Computed elastic constant C44, maximum zone-centre phonon frequency without LO shift and minimum optical phonon frequency, crystals of space group I-4m2

For 7 crystals of space group I-4m2, the table gives the elastic constant C44, maximum zone-centre phonon frequency without LO shift and minimum optical phonon frequency as calculated with PET-MAD-S 1.6 in UPET 0.3.1. The formula gives the mean atomic mass, so no calculation enters it.

| crystal | C44 (GPa) | max. phonon at Γ, no LO shift (cm⁻¹) | mean atomic mass (u) | min. optical phonon at Γ (cm⁻¹) |
|---|---|---|---|---|
| Mg5TeSe4 | 24 | 326 | 57 | 49 |
| In2CuPS2 | 37 | 337 | 65 | 59 |
| Ga2CuSbS2 | 45 | 316 | 65 | 66 |
| Al2GaSb2As | 43 | 350 | 74 | 64 |
| GaIn2As2N | 47 | 422 | 77 | 61 |
| AlIn4As3P2 | 40 | 363 | 77 | 47 |
| In5Sb4As | 30 | 200 | 114 | 38 |

The table places GaIn2As2N at one end of the elastic constant C44 range, with 47 GPa, and Mg5TeSe4 at the other, with 24 GPa. Crystals with a higher minimum optical phonon frequency mostly have a higher elastic constant C44 as well. One departure is seen for Mg5TeSe4, whose minimum optical phonon frequency of 49 cm⁻¹ is higher than the 47 cm⁻¹ of AlIn4As3P2, while its elastic constant C44 of 24 GPa is lower than the 40 GPa of AlIn4As3P2. Averaging the elastic constant C44 gives 45 GPa over the 3 crystals that contain gallium and 33 GPa over the others.